Crystals of three elements: calculated shear modulus, Poisson's ratio and volume per atom

For 14 crystals of three elements, the shear modulus, Poisson's ratio and volume per atom were calculated with PET-OMAD-S, using UPET. The results are given in the following table.

| crystal | structure | shear modulus (GPa) | Poisson's ratio | volume per atom (Å³) |
|---|---|---|---|---|
| Al6Cu2Rh | P2/m | 53.04 | 0.2864 | 16.078 |
| Zr3CN2 | C2/m | 144.26 | 0.2425 | 12.101 |
| Sc4InN5 | R-3m | 129.45 | 0.2304 | 11.427 |
| TaCo2Rh | P4/mmm | 141.25 | 0.2573 | 12.497 |
| Hg2TeS | P3m1 | 8.13 | 0.4177 | 29.870 |
| ZrHfN | Pmn2_1 | 98.28 | 0.2574 | 15.279 |
| Hf3CN | R3m | 102.92 | 0.2560 | 14.078 |
| ZrNiSi | Pnma | 94.67 | 0.2532 | 14.589 |
| VW2Si6 | Fmmm | 159.01 | 0.1885 | 13.117 |
| Ba4ICl7 | Pm | 11.89 | 0.3380 | 29.689 |
| NbCu3Te4 | I-42m | 10.91 | 0.4161 | 26.431 |
| Zn3CdSe4 | P-43m | 24.81 | 0.3155 | 23.742 |
| Hg2GeSe4 | Aem2 | 14.23 | 0.3125 | 26.006 |
| Li7SbO6 | R3 | 60.26 | 0.2303 | 9.253 |

On the whole, the volume per atom increased with the Poisson's ratio, so that crystals with a higher Poisson's ratio mostly had a larger volume per atom. An exception to this tendency was Zr3CN2: its Poisson's ratio was higher than that of VW2Si6 (0.2425 against 0.1885), yet its volume per atom was smaller (12.101 Å³ against 13.117 Å³). A further exception was TaCo2Rh, which had a higher Poisson's ratio than ZrNiSi (0.2573 against 0.2532), yet its volume per atom of 12.497 Å³ was smaller than that of ZrNiSi, at 14.589 Å³.